Elastic constant C44, longitudinal speed of sound and elastic constant C13 of crystals that contain iron

Calculated values of elastic constant C44, longitudinal speed of sound and elastic constant C13 are given for 9 crystals that contain iron. All calculations were carried out in SevenNet at the SevenNet-0 level.

| crystal | structure | C44 (GPa) | longitudinal speed of sound (km/s) | C13 (GPa) |
|---|---|---|---|---|
| FeCo2MoP2 | P-62m | 59.7 | 5.5 | 144.59 |
| FeCo2Ni | P4mm | 99.4 | 5.4 | 160.95 |
| Fe6Ge2B | P-62m | 75.6 | 5.4 | 139.91 |
| Fe2CoRhN | P4/mmm | 22.7 | 5.2 | 130.91 |
| Fe2Co3Ni3 | P4mm | 72.8 | 4.9 | 137.40 |
| LaFe2BiO6 | R3 | 51.0 | 4.8 | 51.08 |
| Fe2Co5Cu3 | P3m1 | 29.6 | 4.4 | 65.77 |
| MnFe2Pt | P3m1 | 32.1 | 4.3 | 67.51 |
| Fe8Ni3Cu | P-3m1 | 24.9 | 3.8 | 34.29 |

The highest longitudinal speed of sound in the table is found for FeCo2MoP2 (5.5 km/s), the lowest for Fe8Ni3Cu (3.8 km/s). For most crystals in the table, a higher elastic constant C13 is accompanied by a higher longitudinal speed of sound. An exception to this tendency is MnFe2Pt: its elastic constant C13 is higher than that of LaFe2BiO6 (67.51 GPa against 51.08 GPa), yet its longitudinal speed of sound is lower (4.3 km/s against 4.8 km/s). The 5 crystals that contain cobalt have a mean longitudinal speed of sound of 5.1 km/s, the remaining ones a mean of 4.6 km/s.

Whether each of these crystals can actually be made is not established by such calculations, and some are known only on paper.